VASP 6.6.1 calculations with LDA give the formation energy, lattice parameter a and lattice parameter b of the 6 crystals of space group Pmmm that contain arsenic listed here. The mean atomic mass is not a calculated result but follows from the formula.

```
crystal      formation energy (eV/atom)  a (Å)  b (Å)  mean atomic mass (u)
Li5MoAsPN                        -0.599   3.93   5.25                    28
Sc2ZrAs2Se2                      -1.312   5.29   5.31                    70
LiAlPbAs2                        -0.032   3.70   4.61                    78
AlCuPbAs2                         0.223   3.55   4.97                    90
AlAgPbAs2                         0.232   3.69   4.86                    98
AlAuPbAs2                         0.203   3.69   4.98                   116
```

A larger lattice parameter b tends to go with a lower formation energy. AlCuPbAs2 and LiAlPbAs2 run against this trend. The lattice parameter b of AlCuPbAs2 is larger (4.97 Å against 4.61 Å), but its formation energy is higher (0.223 eV/atom against -0.032 eV/atom). Sc2ZrAs2Se2 has the largest lattice parameter b (5.31 Å), LiAlPbAs2 the smallest (4.61 Å). Replacing one element by its heavier group neighbours changes the lattice parameter b without a consistent direction: AlCuPbAs2 4.97 Å, AlAgPbAs2 4.86 Å, AlAuPbAs2 4.98 Å.